**Calculated densities of states near the Fermi level of crystals that contain lead**

The densities of states near the Fermi level of 6 crystals that contain lead appear in the table that follows. They come from calculations with RPBE, carried out in VASP 6.6.1. All geometries were taken from earlier relaxations with PBE. The mean atomic mass is simply worked out from the formula, and so stands apart from the calculated values.

| crystal | structure | DOS within 0.2 eV of the Fermi level (states/eV per atom) | mean atomic mass (u) |
|---|---|---|---|
| SrRu2PbO6 | I-42m | 0.48 | 59.3 |
| SiGe2Pb | R3m | 0.16 | 95.1 |
| NiPb3P4 | I-42m | 0.28 | 100.5 |
| GaPb | I-4m2 | 0.59 | 138.5 |
| LaPb3 | Cu3Au type | 0.70 | 190.1 |
| PbBi | C2/m | 0.55 | 208.1 |

The density of states near the Fermi level is highest for LaPb3 (0.70 states/eV per atom) and lowest for SiGe2Pb (0.16 states/eV per atom). As a general tendency, where the density of states near the Fermi level is higher, the mean atomic mass is higher too. Compare SrRu2PbO6 with SiGe2Pb: SrRu2PbO6 has the higher density of states near the Fermi level, 0.48 states/eV per atom as against 0.16 states/eV per atom, and yet its mean atomic mass (59.3 u) is lower than that of SiGe2Pb (95.1 u).